## Values of volume per atom, entropy at 298 K and heat capacity at 300 K calculated for crystals of the CsCl type

The volume per atom, entropy at 298 K and heat capacity at 300 K reported here for 14 crystals of the CsCl type are calculated values. They were obtained with UPET 0.3.1, using PET-OMAD-S.

```
crystal,volume per atom (Å³),entropy at 298 K (J/(K·mol of atoms)),isobaric heat capacity at 300 K (J/(K·mol of atoms))
FeSi,10.20,20,21.52
AlRu,13.15,26,22.49
RuSi,12.31,25,22.66
MgRh,14.63,29,23.18
ScRh,16.13,31,23.75
MgSc,22.60,32,23.84
LiHg,17.20,39,24.43
TaNb,17.61,41,24.48
InRh,16.21,37,24.62
LiTl,19.93,41,24.70
YCu,20.07,43,24.80
CaTl,28.00,48,25.07
BaCd,35.79,56,25.34
LuPd,19.57,49,25.37
```

In general, a higher entropy at 298 K is accompanied by a larger volume per atom. Counter to this tendency, the volume per atom of TaNb (17.61 Å³) is smaller than that of MgSc (22.60 Å³), even though the entropy at 298 K of TaNb is higher (41 J/(K·mol of atoms) vs 32 J/(K·mol of atoms)). With 35.79 Å³, BaCd has the largest volume per atom of all crystals in the table, whereas the volume per atom of FeSi is smallest, at 10.20 Å³.